## Calculated band gap, ionisation energy and electron affinity of films that contain oxygen

The table lists band gap, ionisation energy and electron affinity for 17 films that contain oxygen, calculated with HSE06@PBE in GPAW 26.7.0. The structures used here are PBEsol relaxations.

| crystal | crystal structure | film | band gap (eV) | ionisation energy (eV) | electron affinity (eV) |
|---|---|---|---|---|---|
| TaAlO4(100) | C2/m | 17.4 Å | 5.7 | 8.9 | 3.171 |
| ZrHfO4(001) | P2/c | 7.9 Å | 5.4 | 7.1 | 1.709 |
| GeO2(0001) | P3_221 | 15.2 Å | 5.4 | 9.8 | 4.388 |
| YAlO3(100) | Pnma | 5.3 Å | 4.9 | 7.0 | 2.168 |
| Li2AlGaO4(010) | C2/m | 5.7 Å | 4.7 | 7.5 | 2.717 |
| LaLuY2O6(11-20) | P3m1 | 7.4 Å | 4.3 | 5.5 | 1.244 |
| MgO2(11-20) | R-3m | 7.9 Å | 4.2 | 5.9 | 1.670 |
| Mg3Zn2O5(010) | Immm | 6.4 Å | 4.1 | 6.5 | 2.386 |
| GeTe2O6(010) | P2_1/c | 6.9 Å | 3.7 | 7.4 | 3.681 |
| Y2O3(0001) | R-3c | 12.4 Å | 3.7 | 4.6 | 0.961 |
| SrMoSnO6(11-20) | P312 | 8.0 Å | 3.4 | 8.4 | 5.042 |
| GaInO3(0001) | R-3 | 14.1 Å | 3.3 | 7.5 | 4.168 |
| Bi2O3(010) | P2_1/c | 12.1 Å | 3.2 | 5.9 | 2.669 |
| LaSO(110) | Cmce | 10.7 Å | 2.8 | 4.1 | 1.236 |
| MgSnO2(010) | P2_1/m | 3.5 Å | 2.8 | 5.5 | 2.684 |
| Sn2PbO3(010) | P2_1/m | 3.9 Å | 2.3 | 5.4 | 3.155 |
| ZnCdO2(100) | Pmn2_1 | 10.2 Å | 2.2 | 7.2 | 5.008 |

GeO2(0001) has the highest ionisation energy in the table, 9.8 eV, and LaSO(110) the lowest, 4.1 eV. Where the ionisation energy is higher, the electron affinity is usually larger too. The trend fails for ZrHfO4(001) against Sn2PbO3(010). Ionisation energy: 7.1 eV and 5.4 eV. Electron affinity: 1.709 eV and 3.155 eV. So ZrHfO4(001) has the higher ionisation energy, yet its electron affinity is smaller. The tendency also fails for TaAlO4(100) and ZnCdO2(100). With 8.9 eV against 7.2 eV, TaAlO4(100) has the higher ionisation energy, while its electron affinity is smaller: 3.171 eV against 5.008 eV. The ionisation energy barely separates LaLuY2O6(11-20) from Sn2PbO3(010) (5.5 eV, 5.4 eV). The electron affinity does: 1.244 eV for LaLuY2O6(11-20), 3.155 eV for Sn2PbO3(010).